This brief covers 7 crystals that contain aluminium. For each, it gives effective hole mass and band gap. The values come from revPBE+D3(BJ) calculations run in CP2K 2026.2. The structures were relaxed beforehand with r2SCAN.

\begin{tabular}{lrr}
\hline
crystal & hole mass (mₑ) & band gap (eV) \\
\hline
Al2GaIn3As6 (Pm) & 0.08 & 0.3 \\
AlIn2As3 (Pm) & 0.07 & 0.3 \\
AlGaInAs3 (Pm) & 0.10 & 0.5 \\
Al2Ga3InAs6 (Pm) & 0.12 & 0.6 \\
AlInSe3 (Cm) & 0.82 & 0.7 \\
AlGa2As3 (Pm) & 0.14 & 0.9 \\
AlInS3 (Cm) & 1.36 & 1.5 \\
\hline
\end{tabular}

The band gap and the effective hole mass tend to rise together. Crystals with a larger band gap mostly have a larger effective hole mass. Compare AlGa2As3 with AlInSe3. The band gap of AlGa2As3 is larger, at 0.9 eV against 0.7 eV. The effective hole mass of AlGa2As3 is smaller, at 0.14 mₑ against 0.82 mₑ. This breaks the trend. Split the table by whether the crystals contain gallium. The 4 that do average 0.11 mₑ in effective hole mass. The rest average 0.75 mₑ. The largest effective hole mass belongs to AlInS3, at 1.36 mₑ. The smallest belongs to AlIn2As3, at 0.07 mₑ.